# Calculated effective electron mass and effective hole mass of crystals that contain boron

Using CP2K at the LDA level, the effective electron mass and effective hole mass were computed for 15 crystals that contain boron, and the table below reports them. The geometries entering the workflow had already been relaxed using rev-vdW-DF2, not the method of the property calculations. The mean atomic mass is taken from the chemical formula and does not depend on the calculations.

```
crystal,mean atomic mass (u),electron mass (mₑ),hole mass (mₑ)
Y2GaBN4 (Pmm2),39.30,0.19,0.275
InBN2 (Pmmn),38.41,0.25,0.313
Al3B5As8 (Pmm2),45.90,0.26,0.419
Al3B5P8 (Pmm2),23.92,0.28,0.459
Al2GaBN4 (Pmm2),23.82,0.37,2.133
B2SbN3 (P-3m1),30.90,0.39,0.581
AlBP2 (Pmm2),24.93,0.45,0.480
YAlB2N4 (P3m1),24.19,0.46,1.229
AlBN2 (P3m1),16.45,0.48,0.990
AlGa2B3N6 (R3),23.57,0.50,1.171
AlBN2 (Pmm2),16.45,0.50,1.679
AlBN2 (Pmma),16.45,0.53,1.766
B6AsN5 (R32),17.48,0.73,0.442
Al2GaBN4 (P3m1),23.82,0.93,0.510
ScBN2 (P3m1),20.95,0.99,1.081
```

Looking at the effective electron mass column, ScBN2 stands at the top with 0.99 mₑ, whereas Y2GaBN4, at 0.19 mₑ, has the smallest effective electron mass of the table. As a broad tendency, the crystals with a higher mean atomic mass are the ones with a smaller effective electron mass, though not in every case.

The tendency does not hold for Al2GaBN4 (P3m1) and AlBN2 (P3m1). Here the crystal with the higher mean atomic mass is Al2GaBN4 (P3m1) (23.82 u against 16.45 u), but the effective electron mass of Al2GaBN4 (P3m1) (0.93 mₑ) is larger than that of AlBN2 (P3m1) (0.48 mₑ). Although the mean atomic mass of AlGa2B3N6 (23.57 u) is close to that of Al2GaBN4 (P3m1) (23.82 u), their effective electron mass differs clearly, at 0.50 mₑ against 0.93 mₑ.